Crystals that contain nickel: maximum atomic spin moments

VASP calculations with MS2 gave the maximum atomic spin moments of the 9 crystals that contain nickel set out in the table. These runs used structures relaxed previously with PBEsol. Unlike the other columns, the mean atomic mass is not a computed quantity but follows from the formula.

| crystal | structure | mean atomic mass (u) | max. spin moment of an atom (μB) |
|---|---|---|---|
| Ti5NiPb2B | Amm2 | 80.4 | 0.52 |
| FeNiB2 | P2/c | 34.0 | 0.64 |
| Ni3Pt | Pmmm | 92.8 | 0.88 |
| FeNiB2 | I4_1md | 34.0 | 1.17 |
| Fe4Co2NiPd | Pmma | 63.3 | 2.80 |
| Fe2Co2Ni7Cu | P-4m2 | 58.7 | 2.96 |
| MnNiAs | Pmm2 | 62.9 | 3.28 |
| MnNi6Pt5 | P4/mmm | 115.2 | 3.59 |
| Mn4CoNiCu2Sb4 | I-42m | 79.3 | 3.94 |

For maximum atomic spin moment, the extremes are Mn4CoNiCu2Sb4 at 3.94 μB and Ti5NiPb2B at 0.52 μB, the former being the largest and the latter the smallest in the set. Sorting by maximum atomic spin moment does not bring the mean atomic mass into any recognisable order here.